## Defect formation energy and gap between filled and empty levels for a set of point defects in crystals that contain selenium

The values in the table come from LDA calculations in GPAW and give the defect formation energy and gap between filled and empty levels of 9 point defects in crystals that contain selenium.

```
crystal    crystal structure                                                             defect  defect formation energy (eV)  gap between filled and empty levels (eV)
Pt3Se5S                    –         Pt vacancy (next to 2 S and 4 Se), sheet, cell of 26 atoms                          3.05                                     0.323
NbSe2                      –                                Nb vacancy, sheet, cell of 35 atoms                          2.67                                     0.000
Hg2SeS                 P-4m2                                Hg-on-Se antisite, cell of 32 atoms                          1.69                                     0.031
Ge2SeS                   R3m                                   H interstitial, cell of 29 atoms                          1.14                                     0.000
Ti2Ge2SeS               P4mm                                   H interstitial, cell of 25 atoms                          1.02                                     0.000
K2Se            antifluorite                                  Se interstitial, cell of 25 atoms                          0.55                                     1.256
ScBiTeSeS                  –  Se-on-S antisite (next to 2 Bi and 4 Sc), sheet, cell of 20 atoms                          0.40                                     0.551
Sb2TeSe2                   –                         Se-on-Te antisite, sheet, cell of 35 atoms                         -0.20                                     0.588
GeSnSeS3                C2/m                                  Cu interstitial, cell of 25 atoms                         -0.58                                     0.000
```

Averaged over the 6 crystals that contain sulfur, the gap between filled and empty levels is 0.151 eV, compared with 0.615 eV for the rest. Across the table, the gap between filled and empty levels gives no clear indication of the defect formation energy. Defect energies refer to neutral defects, with atoms exchanged with the pure elements.